None of the values in this table are measured. The minimum direct gaps of these 10 crystals with the zinc-blende structure come from LDA calculations carried out in Elk 10.4.9. Keep in mind that the structures were not relaxed with the same method: the relaxation was done with r2SCAN. One column is not a result of the calculations at all: the mean atomic mass is given by the formula.

| crystal | mean atomic mass (u) | minimum direct gap (eV) |
|---|---|---|
| LiBr | 43 | 4.64 |
| AlAs | 51 | 1.78 |
| GaP | 50 | 1.62 |
| SiGe | 50 | 1.45 |
| AlSb | 74 | 1.25 |
| AgBr | 94 | 0.79 |
| SnC | 65 | 0.76 |
| SiSn | 73 | 0.41 |
| CdTe | 120 | 0.40 |
| GaAs | 72 | 0.23 |

If we sort the table by minimum direct gap, LiBr comes out on top with 4.64 eV and GaAs at the bottom with 0.23 eV. As a rule, the crystals with a larger minimum direct gap have a lower mean atomic mass, though the rule is not strict. The tendency does not hold everywhere. Take AgBr and GaAs: AgBr has the larger minimum direct gap, 0.79 eV against 0.23 eV, but its mean atomic mass of 94 u is higher than the 72 u of GaAs.